On the lattice parameter a, minimum direct gap and density of crystals of space group I4/mcm that contain oxygen

We calculated the lattice parameter a, minimum direct gap and density of 6 crystals of space group I4/mcm that contain oxygen with WC, running SIESTA 5.4.2, and the values are set out in the table below.

```
crystal   a (Å)  minimum direct gap (eV)  density (g/cm³)
SrHfO3   5.7219                    4.098            7.706
ScAlO3   5.1094                    2.698            4.244
LaLuO3   5.8494                    2.264            8.346
LuYO3    5.7613                    1.934            7.595
SrTiO3   5.5077                    1.853            5.144
LuScO3   5.6986                    0.773            6.827
```

As a tendency, the density increased along with the lattice parameter a across the table. An exception was found in LuYO3 and SrHfO3. Although the lattice parameter a was larger for LuYO3 (5.7613 Å) than for SrHfO3 (5.7219 Å), the density of LuYO3 was lower: 7.595 g/cm³ against 7.706 g/cm³. The largest lattice parameter a in the table was that of LaLuO3, 5.8494 Å, and the smallest was that of ScAlO3, 5.1094 Å. The 3 crystals that contain lutetium had a mean lattice parameter a of 5.7698 Å, the others one of 5.4463 Å.